### Net spin moment per atom, density of states near the Fermi level and degree of spin polarisation near the Fermi level of crystals that contain iron

This screening covered 14 crystals that contain iron. Their net spin moment per atom, density of states near the Fermi level and degree of spin polarisation near the Fermi level were computed with revPBE in SIESTA and are collected in the table. All calculations start from structures previously relaxed with PBE. The mean atomic mass depends only on the formula, so it is not a result of the calculations.

| crystal | structure | net moment per atom (μB) | DOS within 0.2 eV of the Fermi level (states/eV per atom) | degree of spin polarisation (%) | mean atomic mass (u) |
|---|---|---|---|---|---|
| Fe5Pd | P-6m2 | 2.2 | 1.21 | 61 | 64.27 |
| Fe2CoNi | P4/mmm | 2.0 | 1.18 | 74 | 57.33 |
| FeCo2Ni | R-3m | 1.6 | 1.15 | 72 | 58.10 |
| FePt3 | Cu3Au type | 1.1 | 0.98 | 32 | 160.27 |
| Fe3Co2Ni | Cmmm | 2.1 | 0.96 | 72 | 57.35 |
| FeB | Pnma | 0.6 | 0.80 | 62 | 33.33 |
| MnIn2FeO6 | R3 | 0.7 | 0.62 | 71 | 43.64 |
| Sc2Fe2N3Cl3 | P-6m2 | 0.7 | 0.62 | 72 | 35.00 |
| CrFeB2 | I4_1md | 0.5 | 0.54 | 14 | 32.37 |
| Sc2MnFeO6 | R3 | 0.7 | 0.51 | 97 | 29.67 |
| MnFeBi2O6 | R3 | 0.7 | 0.49 | 71 | 62.47 |
| MnFeSb2O6 | R3 | 0.8 | 0.42 | 37 | 45.03 |
| FeCo2NiB4 | Pm | 0.0 | 0.31 | 26 | 34.46 |
| Ba2NbFeO6 | P4/mmm | 0.4 | 0.22 | 56 | 51.94 |

There is a general trend for the density of states near the Fermi level and the net spin moment per atom to rise together, although it does not hold for every crystal. The rule does not hold for every pair. Although FeB has the higher density of states near the Fermi level (0.80 states/eV per atom, compared with 0.42 states/eV per atom for MnFeSb2O6), its net spin moment per atom of 0.6 μB is smaller than the 0.8 μB of MnFeSb2O6. The highest density of states near the Fermi level in the table, 1.21 states/eV per atom, is found for Fe5Pd. At the other end, Ba2NbFeO6 has the lowest density of states near the Fermi level, 0.22 states/eV per atom.

These results say nothing about whether each crystal can be made, and some of them exist only on paper.